The band gaps of 16 crystals that contain selenium were calculated with LDA in PySCF 2.15.1, and the results are collected in the following table. The crystal structures used here had been relaxed beforehand with another method, PBEsol. Only the mean atomic mass does not stem from the calculations, since the formula already determines it.

```
crystal             band gap (eV)  mean atomic mass (u)
GeSeS (C2)                   1.61                    61
TaNb3Se6 (Pm)                0.00                    93
SiPb2Se4 (P2_1/c)            1.37                   108
TbSe (rock salt)             0.00                   119
GePbSeS (Pmn2_1)             0.31                    98
Pb6TeSe2S3 (P2/m)            0.00                   135
MgSe (NiAs type)             2.16                    52
Sn6TeSe2S3 (P2/m)            0.00                    91
ZnCu2SiSe4 (I-42m)           0.29                    67
PdSe (P4_2/m)                0.00                    93
PtSnTeSeS2 (Pm)              0.00                    97
MgSe (wurtzite)              2.28                    52
GeSeS (I2_12_12_1)           1.49                    61
MgPbTeSe (Pmm2)              0.00                   110
Ge2SeS (Cm)                  0.25                    64
Pb3TeSe2 (P-3m1)             0.24                   151
```

Although the mean atomic mass of SiPb2Se4 (108 u) is close to that of MgPbTeSe (110 u), the two crystals differ clearly in band gap, with 1.37 eV and 0.00 eV. The mean atomic mass and the band gap tend to move in opposite directions: where the mean atomic mass is higher, the band gap is usually smaller. SiPb2Se4 and Sn6TeSe2S3 go against this tendency. SiPb2Se4 has the higher mean atomic mass (108 u against 91 u), yet its band gap is larger: 1.37 eV against 0.00 eV. The same kind of reversal occurs for Pb3TeSe2 relative to TaNb3Se6. Here Pb3TeSe2 is the crystal with the higher mean atomic mass, 151 u as opposed to 93 u, while its band gap turns out to be larger than that of TaNb3Se6 (0.24 eV against 0.00 eV). Taking the 3 crystals that contain magnesium as one group, we find a mean band gap of 1.48 eV, and for all other crystals 0.43 eV.